# Crystals that contain aluminium compared by elastic constant C11 and Young's modulus

Here are 14 crystals that contain aluminium, each with its elastic constant C11 and Young's modulus. None of these numbers is measured. They come from PET-MAD-S 1.6 calculations that I ran in UPET 0.3.1.

| crystal | structure | C11 (GPa) | Young's modulus (GPa) |
|---|---|---|---|
| AlGa2N3 | P-3m1 | 538.31 | 408 |
| Sc4AlN5 | I4/m | 420.73 | 393 |
| GaAlN2 | P-4m2 | 400.13 | 303 |
| AlGa4N5 | R3m | 382.04 | 288 |
| Al2RhRu | Heusler | 327.33 | 278 |
| VZn2Al | P4/mmm | 190.94 | 189 |
| TiTaAlRu | P4mm | 274.85 | 160 |
| TiNbAl5W | P4/mmm | 152.62 | 135 |
| Al2GaSbP2 | P3m1 | 123.81 | 97 |
| Al3GaSb2As2 | P3m1 | 104.14 | 83 |
| AlCuSeS | P-4 | 98.43 | 82 |
| AlGa3Bi2As2 | P3m1 | 94.91 | 76 |
| AlInSbAs | P3m1 | 91.59 | 66 |
| Al5GeSn2 | P3m1 | 72.52 | 37 |

I see a general tendency for the Young's modulus to be higher when the elastic constant C11 is higher. It is a tendency, not a law. The rule does not hold for TiTaAlRu compared with VZn2Al. Its elastic constant C11 is higher (274.85 GPa versus 190.94 GPa), but its Young's modulus is lower (160 GPa versus 189 GPa). The highest Young's modulus in the table belongs to AlGa2N3, at 408 GPa, and the lowest to Al5GeSn2, at 37 GPa. Splitting the table in two, I get a mean Young's modulus of 348 GPa for the 4 crystals that contain nitrogen and of 120 GPa for the rest. Calculations like these cannot tell us whether all of these crystals can actually be made, and some of them exist only on paper.